### A table of crystals that contain tantalum and their band gaps

For a first look at crystals that contain tantalum, the table shows the band gaps of 14 of them, as calculated with HSE06@PBE in GPAW. Before these calculations, the crystal structures had been relaxed with a different method, PBE. Unlike the other columns, the mean atomic mass is not calculated from the crystal structure but from the formula alone.

| crystal | structure | band gap (eV) | mean atomic mass (u) |
|---|---|---|---|
| TaTl3Se2S2 | Fmm2 | 2.595 | 127 |
| TaNbTl6Se4S4 | Cmm2 | 2.552 | 122 |
| LuTaO4 | P2_1 | 5.261 | 70 |
| Ba2TaInO6 | P4/mmm | 2.440 | 67 |
| La2YTaO7 | Cmmm | 4.962 | 60 |
| Sr2Ta2O7 | Fd-3m | 3.535 | 59 |
| Sr2TaInO6 | C2/m | 5.636 | 57 |
| RbNaTa2O6 | P4/mmm | 3.901 | 57 |
| Ba4TaNbAl2O12 | I4/mmm | 2.601 | 53 |
| KLiTa2O6 | R3m | 4.437 | 50 |
| KLi2Ta2Nb2AgO12 | R3 | 4.403 | 45 |
| Na2TaNbO6 | Fm-3m | 3.748 | 42 |
| TaSi2SbO8 | I-4m2 | 2.304 | 41 |
| Li2TaNbO6 | C2/c | 5.810 | 38 |

The band gap runs from 2.304 eV for TaSi2SbO8 up to 5.810 eV for Li2TaNbO6. If you compare the mean atomic mass with the band gap, no clear pattern shows up in this table.